# Results for crystals that contain titanium: maximum zone-centre phonon frequency without LO shift, mean nearest-neighbour distance and formation energy

The following table holds calculated maximum zone-centre phonon frequency without LO shift, mean nearest-neighbour distance and formation energy for 17 crystals that contain titanium. The calculations used MACE-MPA-0 and were run in MACE.

| crystal | max. phonon at Γ, no LO shift (cm⁻¹) | mean nearest-neighbour distance (Å) | formation energy (eV/atom) |
|---|---|---|---|
| Ca4TiRuO8 (Cmmm) | 832 | 2.040 | −2.719 |
| KLaZrTiO6 (P2/m) | 759 | 2.131 | −3.199 |
| TiNbO4 (Pmma) | 643 | 1.906 | −2.857 |
| TiNbN2 (P321) | 628 | 2.046 | −1.191 |
| ZrHfTi2N4 (Pmm2) | 599 | 2.183 | −1.688 |
| Ti4Al2CO (P-3m1) | 592 | 2.277 | −1.111 |
| Ti3AlSi (Pm-3m) | 583 | 2.472 | 0.132 |
| LaLu2TiO6 (P3m1) | 535 | 2.189 | −3.407 |
| TiMo3N4 (R-3m) | 520 | 2.154 | −0.572 |
| TiCrC (R3m) | 519 | 2.012 | −0.360 |
| TiAlCoRh (P4mm) | 352 | 2.559 | −0.757 |
| TiAlPt2 (P4/mmm) | 294 | 2.667 | −0.977 |
| Ti3MoGe4 (R3) | 281 | 2.596 | −0.437 |
| TiNbCo6 (P-6m2) | 248 | 2.500 | −0.176 |
| TiW2 (Fmmm) | 239 | 2.735 | −0.036 |
| ZrTiCu2 (P4mm) | 225 | 2.695 | −0.083 |
| ZrTiGe2Se8 (Immm) | 189 | 2.543 | −0.505 |

A higher formation energy is, for the most part, accompanied by a lower maximum zone-centre phonon frequency without LO shift. The tendency does not hold for Ti3AlSi and ZrTiGe2Se8. Although Ti3AlSi has a higher formation energy (0.132 eV/atom, compared with −0.505 eV/atom), its maximum zone-centre phonon frequency without LO shift is higher: 583 cm⁻¹ against 189 cm⁻¹. TiNbN2 and LaLu2TiO6 form a second exception: TiNbN2 has the higher formation energy (−1.191 eV/atom against −3.407 eV/atom), yet its maximum zone-centre phonon frequency without LO shift is higher (628 cm⁻¹ against 535 cm⁻¹). Of the crystals in the table, Ti3AlSi has the highest formation energy, 0.132 eV/atom, and LaLu2TiO6 the lowest formation energy, −3.407 eV/atom. A mean formation energy of −2.659 eV/atom is found for the 5 crystals that contain oxygen, compared with −0.554 eV/atom for the rest.